Calculated density of states near the Fermi level and work function for films that contain aluminium

Let's look at 10 films that contain aluminium. We use CP2K with PBE to calculate their density of states near the Fermi level and work function, and the table sums them up. The structures we start from come out of an earlier relaxation with PBEsol, not with the method used here.

| crystal | crystal structure | film | DOS within 0.2 eV of the Fermi level (states/eV per atom) | work function (eV) |
|---|---|---|---|---|
| NbAl3(100) | I4/mmm | 5.8 Å | 0.7 | 4.62 |
| TiNbAlC(10-10) | P-3m1 | 8.0 Å | 0.6 | 3.91 |
| AlIr2Si2(10-10) | P-3m1 | 7.1 Å | 0.3 | 4.89 |
| TiNbAl2Ru4(10-10) | R-3m | 3.7 Å | 1.0 | 4.23 |
| Al3NiCu(11-20) | P3m1 | 8.1 Å | 0.3 | 4.58 |
| AlCo(110) | CsCl type | 8.0 Å | 0.7 | 4.95 |
| Al3NiRu2(010) | Cmmm | 6.2 Å | 0.6 | 4.86 |
| Al2Pt(110) | antifluorite | 10.4 Å | 0.5 | 4.51 |
| ScAl2P3(11-20) | P-6m2 | 7.2 Å | 0.3 | 4.88 |
| Al2CoNi(100) | P2_1 | 9.1 Å | 0.6 | 4.62 |

Sorting by work function doesn't sort the crystals by density of states near the Fermi level in any clear way. The work function runs from 3.91 eV for TiNbAlC(10-10) up to 4.95 eV for AlCo(110). The 3 crystals that contain niobium have a mean work function of 4.25 eV, and the others have one of 4.76 eV.